## Lattice parameter a and density computed for crystals of space group Pm-3m

The table lists lattice parameter a and density for 6 crystals of space group Pm-3m, calculated with revPBE+D3(BJ) in VASP. The mean atomic mass is derived from the composition alone, not from the calculations.

| crystal | mean atomic mass (u) | a (Å) | density (g/cm³) |
|---|---|---|---|
| Hf | 178 | 2.8724 | 12.5 |
| Pd3PbC | 108 | 4.2162 | 11.9 |
| Sb | 122 | 3.0440 | 7.2 |
| As | 75 | 2.6733 | 6.5 |
| Ga | 70 | 2.6599 | 6.2 |
| Ca | 40 | 3.4055 | 1.7 |

Density and lattice parameter a look unrelated across these entries.